Density of states near the Fermi level, volume per atom, band gap and formation energy of crystals that contain barium

The table below lists the density of states near the Fermi level, volume per atom, band gap and formation energy of 10 crystals that contain barium, calculated with PBE in CP2K.

| crystal | DOS within 0.2 eV of the Fermi level (states/eV per atom) | volume per atom (Å³) | band gap (eV) | formation energy (eV/atom) |
|---|---|---|---|---|
| BaSrPt2As2 (P-3m1) | 0.7 | 25.74 | 0.000 | -0.9702 |
| BaFe2AsP (I4mm) | 0.6 | 19.20 | 0.000 | -0.6066 |
| BaReO3 (P6_3/mmc) | 0.5 | 15.60 | 0.000 | -1.9493 |
| BaPd2AsP (P4mm) | 0.4 | 22.10 | 0.000 | -0.7401 |
| BaSrZn2Ge2 (P-6m2) | 0.4 | 27.24 | 0.000 | -0.4966 |
| BaGe (Cmcm) | 0.3 | 34.78 | 0.000 | -0.6210 |
| Ba2TiNbO6 (P4/mmm) | 0.2 | 13.75 | 0.000 | -2.9728 |
| Ba2HgGeO5 (Pmm2) | 0.1 | 18.31 | 0.000 | -1.6520 |
| Ba2TaSbO6 (P4/mmm) | 0.1 | 15.82 | 0.000 | -2.4355 |
| Ba2TaBiO6 (P4/mmm) | 0.1 | 16.48 | 0.000 | -2.3983 |

Crystals with a larger volume per atom tend to have a higher formation energy as well. Not all crystals follow this pattern. The volume per atom is larger for BaSrPt2As2 (25.74 Å³) than for BaFe2AsP (19.20 Å³), whereas the formation energy of BaSrPt2As2 (-0.9702 eV/atom) is lower than that of BaFe2AsP (-0.6066 eV/atom). Those 5 crystals that contain oxygen show a mean volume per atom of 15.99 Å³, whereas the others show 25.81 Å³. The volume per atom ranges from 13.75 Å³ for Ba2TiNbO6 to 34.78 Å³ for BaGe. It is well established that PBE tends to underestimate band gaps relative to measurement. The densities given here may be slightly low, since PBE usually gives volumes somewhat larger than measured.